Calculated density of states near the Fermi level and maximum atomic spin moment in point defects in crystals that contain oxygen

Here 6 point defects in crystals that contain oxygen are listed with density of states near the Fermi level and maximum atomic spin moment. These values were calculated in SIESTA with RPBE. The structures used here come from an earlier relaxation with PBEsol.

```json
[
  {"crystal": "Al2NiO4", "crystal structure": "spinel", "defect": "Sb-doped, cell of 28 atoms", "DOS within 0.4 eV of the Fermi level (states/eV per atom)": 0.276, "max. spin moment of an atom (μB)": 1.47},
  {"crystal": "Ba2Mn2Bi2O", "crystal structure": "P6_3/mmc", "defect": "25% Ga", "DOS within 0.4 eV of the Fermi level (states/eV per atom)": 0.327, "max. spin moment of an atom (μB)": 4.53},
  {"crystal": "NaNiO2", "crystal structure": "C2/m", "defect": "12.5% N", "DOS within 0.4 eV of the Fermi level (states/eV per atom)": 0.336, "max. spin moment of an atom (μB)": 0.74},
  {"crystal": "NbVO4", "crystal structure": "P-42_1m", "defect": "H interstitial, cell of 25 atoms", "DOS within 0.4 eV of the Fermi level (states/eV per atom)": 0.344, "max. spin moment of an atom (μB)": 1.81},
  {"crystal": "InFeO3", "crystal structure": "P6_3/mmc", "defect": "In vacancy, cell of 29 atoms", "DOS within 0.4 eV of the Fermi level (states/eV per atom)": 0.364, "max. spin moment of an atom (μB)": 2.95},
  {"crystal": "IrO2", "crystal structure": "Pa-3", "defect": "Fe-doped, cell of 24 atoms", "DOS within 0.4 eV of the Fermi level (states/eV per atom)": 0.577, "max. spin moment of an atom (μB)": 1.49}
]
```

The density of states near the Fermi level is highest for Fe-doped IrO2 (0.577 states/eV per atom). It is lowest for Sb-doped Al2NiO4 (0.276 states/eV per atom). In this table the maximum atomic spin moment and the density of states near the Fermi level show no clear relation. The crystals Sb-doped Al2NiO4 and Fe-doped IrO2 have nearly the same maximum atomic spin moment, 1.47 μB and 1.49 μB. Their density of states near the Fermi level differs clearly, with 0.276 states/eV per atom for Sb-doped Al2NiO4 and 0.577 states/eV per atom for Fe-doped IrO2.